## Calculated effective electron mass, minimum direct gap, effective hole mass and formation energy of crystals that contain tellurium

For 12 crystals that contain tellurium, the effective electron mass, minimum direct gap, effective hole mass and formation energy listed here were calculated with PBE, using SIESTA.

<table>
<tr><th>crystal</th><th>electron mass (mₑ)</th><th>minimum direct gap (eV)</th><th>hole mass (mₑ)</th><th>formation energy (eV/atom)</th></tr>
<tr><td>Cd4HgTe5 (Imm2)</td><td>0.03</td><td>0.35</td><td>0.1</td><td>-0.3644</td></tr>
<tr><td>Cd5HgTe6 (P3m1)</td><td>0.04</td><td>0.37</td><td>0.1</td><td>-0.3770</td></tr>
<tr><td>Zn5HgTe6 (P3m1)</td><td>0.06</td><td>0.51</td><td>0.2</td><td>-0.2854</td></tr>
<tr><td>La4Te3N2 (Pnnm)</td><td>0.65</td><td>0.64</td><td>0.7</td><td>-1.6290</td></tr>
<tr><td>Li5GaTeN2 (P4/mmm)</td><td>0.20</td><td>0.72</td><td>0.7</td><td>-0.5377</td></tr>
<tr><td>Sc2PbTe4 (Pnma)</td><td>0.50</td><td>0.74</td><td>0.4</td><td>-0.9907</td></tr>
<tr><td>Mg3CdHg2Te6 (Pm)</td><td>0.08</td><td>0.81</td><td>0.2</td><td>-0.5726</td></tr>
<tr><td>Y2MgTe4 (P-6m2)</td><td>0.91</td><td>1.03</td><td>0.8</td><td>-1.0143</td></tr>
<tr><td>KInTe2 (I4/mcm)</td><td>0.28</td><td>1.07</td><td>0.6</td><td>-0.7530</td></tr>
<tr><td>Zn3GeTeSe2S (Pm)</td><td>0.33</td><td>1.37</td><td>0.6</td><td>-0.4517</td></tr>
<tr><td>K2YTe2F (Cmmm)</td><td>0.34</td><td>1.37</td><td>0.6</td><td>-1.7471</td></tr>
<tr><td>Cs4Cu6Te5 (P31m)</td><td>0.43</td><td>2.02</td><td>1.8</td><td>-0.3594</td></tr>
</table>

- In general, a larger effective electron mass goes with a lower formation energy, though not in every case.
- An exception appears with Cs4Cu6Te5 and Mg3CdHg2Te6. Although Cs4Cu6Te5 has the larger effective electron mass (0.43 mₑ against 0.08 mₑ), its formation energy of -0.3594 eV/atom is higher than the -0.5726 eV/atom of Mg3CdHg2Te6.
- For the 4 crystals that contain mercury, the formation energy averages -0.3998 eV/atom, whereas the other crystals average -0.9354 eV/atom.